Below are the volume per atom, formation energy and density of 10 crystals that contain gold. The values come from PBEsol calculations done in VASP 6.6.1, not from measurement. Unlike the other columns, the mean atomic mass is simply worked out from the formula.

```
crystal,structure,volume per atom (Å³),mean atomic mass (u),formation energy (eV/atom),density (g/cm³)
HfAu2PbO4,P-3m1,16.054,105.45,-1.2804,10.907
LaCeAu2Bi2Sb2,Pmm2,25.387,166.81,-0.6880,10.911
Al4AuPt,Cccm,16.563,83.33,-0.4785,8.354
CaHfAu2Sn4,P4/mmm,21.785,135.92,-0.3887,10.360
AlGaAu,R-3m,18.219,97.89,-0.3517,8.922
Au2HgSiTeSe3,Cm,25.199,123.39,-0.0969,8.131
InAg3Au3Sn,P-6m2,18.083,143.51,-0.0894,13.178
AgAuCl2,R-3m,20.070,93.94,-0.0865,7.772
AgAu,Pm,16.774,152.42,-0.0452,15.089
Cu2AgAu,Pmm2,14.359,107.98,0.0629,12.488
```

As a rule, the density tends to be higher where the mean atomic mass is higher. Compare LaCeAu2Bi2Sb2 and InAg3Au3Sn: LaCeAu2Bi2Sb2 has a higher mean atomic mass, 166.81 u against 143.51 u, and still its density of 10.911 g/cm³ is lower than the 13.178 g/cm³ of InAg3Au3Sn. Comparing LaCeAu2Bi2Sb2 with InAg3Au3Sn, the heavier atoms belong to LaCeAu2Bi2Sb2, but so does the larger volume per atom (25.387 Å³ against 18.083 Å³). Density is mean atomic mass over volume per atom, and here the volume wins, so LaCeAu2Bi2Sb2 is the less dense of the two. The tendency also fails for CaHfAu2Sn4 and Cu2AgAu. Although the mean atomic mass of CaHfAu2Sn4 (135.92 u) is higher than that of Cu2AgAu (107.98 u), the density of CaHfAu2Sn4 (10.360 g/cm³) is lower than that of Cu2AgAu (12.488 g/cm³). CaHfAu2Sn4 is less dense than Cu2AgAu even though its atoms are heavier. The reason is that they take up more room, with a volume per atom of 21.785 Å³ against 14.359 Å³, and density is the mean atomic mass divided by the volume per atom. Splitting the table helps here: 4 crystals contain silver, with a mean density of 12.132 g/cm³, while the other crystals average 9.598 g/cm³. The density ranges from 7.772 g/cm³ for AgAuCl2 to 15.089 g/cm³ for AgAu.